**Comparing crystals that contain fluorine by band gap, maximum zone-centre phonon frequency without LO shift and density**

For 13 crystals that contain fluorine, the table gives the band gap, maximum zone-centre phonon frequency without LO shift and density as calculated with vdW-DF-cx. The calculations were run in SIESTA.

<table>
<tr><th>crystal</th><th>structure</th><th>band gap (eV)</th><th>max. phonon at Γ, no LO shift (cm⁻¹)</th><th>density (g/cm³)</th></tr>
<tr><td>CaSiF6</td><td>Fm-3m</td><td>7.4</td><td>707.56</td><td>2.424</td></tr>
<tr><td>LiF</td><td>wurtzite</td><td>7.4</td><td>508.21</td><td>2.015</td></tr>
<tr><td>KMgF3</td><td>cubic perovskite</td><td>7.1</td><td>446.13</td><td>3.021</td></tr>
<tr><td>SrCaF4</td><td>P4/nmm</td><td>7.0</td><td>409.46</td><td>3.772</td></tr>
<tr><td>BaSrF4</td><td>P4/nmm</td><td>6.7</td><td>358.14</td><td>4.641</td></tr>
<tr><td>NaF</td><td>rock salt</td><td>6.3</td><td>236.74</td><td>2.665</td></tr>
<tr><td>MgF2</td><td>fluorite</td><td>6.2</td><td>395.46</td><td>3.319</td></tr>
<tr><td>CsF</td><td>CsCl type</td><td>6.1</td><td>104.48</td><td>5.623</td></tr>
<tr><td>Sc2Br3F3</td><td>R3</td><td>3.0</td><td>401.74</td><td>3.627</td></tr>
<tr><td>Ba2CuO2F</td><td>R-3m</td><td>2.3</td><td>621.05</td><td>5.007</td></tr>
<tr><td>CdCoF4</td><td>Cmmm</td><td>0.2</td><td>482.55</td><td>5.048</td></tr>
<tr><td>Cu2AsF</td><td>P-4m2</td><td>0.0</td><td>291.24</td><td>6.127</td></tr>
<tr><td>AgF</td><td>CsCl type</td><td>0.0</td><td>194.54</td><td>8.139</td></tr>
</table>

As a general tendency, the band gap and the density move in opposite directions: crystals whose band gap is larger usually have a lower density. NaF and SrCaF4 are one counterexample. The band gap of SrCaF4 (7.0 eV) is larger than that of NaF (6.3 eV), but the density of SrCaF4 (3.772 g/cm³) is higher than that of NaF (2.665 g/cm³).